The table lists 13 crystals that contain tellurium. For each, the Poisson's ratio, elastic constant C44 and elastic constant C33 come from rVV10 calculations run in the unnamed plane-wave code.

\begin{tabular}{lrrr}
\hline
crystal & Poisson's ratio & C44 (GPa) & C33 (GPa) \\
\hline
TaWTe4 (P-6m2) & 0.24 & 14.42 & 49 \\
Ga3InTe4 (P3m1) & 0.26 & 10.21 & 35 \\
GaAsP2Te6 (R3) & 0.31 & 14.24 & 28 \\
PbBi2Te2S2 (R-3m) & 0.26 & 22.61 & 45 \\
ReTeS (R3m) & 0.34 & 6.03 & 55 \\
Zr2Te3Se (P-3m1) & 0.24 & 13.24 & 41 \\
PtTeSe (P-3m1) & 0.28 & 23.48 & 47 \\
Mo3Te5Se (R3) & 0.27 & 11.74 & 37 \\
WMoTe4 (P-3m1) & 0.22 & 16.81 & 50 \\
MnGeTe3 (R-3) & 0.31 & 7.88 & 33 \\
WTe2 (P6\_3/mmc) & 0.21 & 17.20 & 51 \\
ZnPbTe2 (P6\_3mc) & 0.34 & 8.02 & 59 \\
Ga2Te2Se (R-3m) & 0.39 & 5.49 & 50 \\
\hline
\end{tabular}

The elastic constant C44 and the Poisson's ratio mostly run opposite: where the elastic constant C44 is higher, the Poisson's ratio tends to be lower. Compare PtTeSe with Zr2Te3Se: elastic constant C44 23.48 GPa against 13.24 GPa, Poisson's ratio 0.28 against 0.24. The elastic constant C44 of PtTeSe is higher, and still its Poisson's ratio is higher. The mean Poisson's ratio is 0.22 for the 3 crystals that contain tungsten and 0.30 for the remainder.